## Table of net spin moment per atom and density of states near the Fermi level for crystals of four elements

Calculations with WC, carried out in GPAW, yielded the net spin moment per atom and density of states near the Fermi level of the 19 crystals of four elements shown in the table. Before the present calculations, all structures had been relaxed using PBE. The column of mean atomic mass is taken from the formulae and does not depend on the calculations.

```
crystal,structure,net moment per atom (μB),mean atomic mass (u),DOS within 0.2 eV of the Fermi level (states/eV per atom)
Cd3CoAgRu3,P4mm,0.32,101,1.1
TiFeCoNi,P4mm,0.81,55,0.9
Al2CoNi2Pt,P4mm,0.23,71,0.8
Cd3CoAgPt3,P4mm,0.21,136,0.8
FeCoNiPt,Pmmm,1.38,92,0.7
Mn4AlGaC4,C2/m,0.90,36,0.7
Mn4AlGaB4,C2/m,0.16,36,0.6
Cd3CoCu3Ag,P4mm,0.17,87,0.6
Cd3CoAgAu3,P4mm,0.17,137,0.6
SrRu2PbO6,Imm2,0.33,59,0.5
TiGaInAs3,P3m1,0.16,76,0.5
BaRu2PbO6,Imm2,0.35,64,0.5
CrMoCN,R3m,0.31,43,0.4
ScNiAu2O4,P-3m1,0.12,70,0.3
TaFePb2O6,P4/mmm,0.41,75,0.3
CrWCN,R3m,0.25,65,0.3
Ba2NbFeO6,Pmm2,0.42,52,0.2
Ca2NbFeO6,Pmm2,0.38,32,0.2
Al2TlCuO4,P-6m2,0.02,48,0.2
```

The mean atomic mass and the net spin moment per atom vary largely independently of each other in the table. Among the crystals listed, FeCoNiPt has the largest net spin moment per atom, at 1.38 μB, and Al2TlCuO4 the smallest, at 0.02 μB. A mean net spin moment per atom of 0.68 μB is found for the 5 crystals that contain iron. The others average 0.26 μB.